# Elastic constant C44, Debye temperature, lattice parameter c and band gap for a set of crystals with the wurtzite structure

Each row holds one of 7 crystals with the wurtzite structure, together with its elastic constant C44, Debye temperature, lattice parameter c and band gap. The values come from PBE calculations run in the unnamed plane-wave code.

| crystal | C44 (GPa) | elastic Debye temperature (K) | c (Å) | band gap (eV) |
|---|---|---|---|---|
| GaN | 89.3 | 610 | 5.24 | 1.71 |
| BP | 134.1 | 1064 | 5.31 | 1.08 |
| CdSe | 12.7 | 179 | 7.15 | 0.54 |
| InP | 25.8 | 289 | 6.90 | 0.50 |
| CdTe | 11.0 | 155 | 7.66 | 0.62 |
| CdS | 15.0 | 219 | 6.83 | 1.11 |
| InN | 47.2 | 373 | 5.79 | 0.00 |

Without a single exception, ranking the crystals by elastic constant C44 gives the same sequence as ranking them by Debye temperature.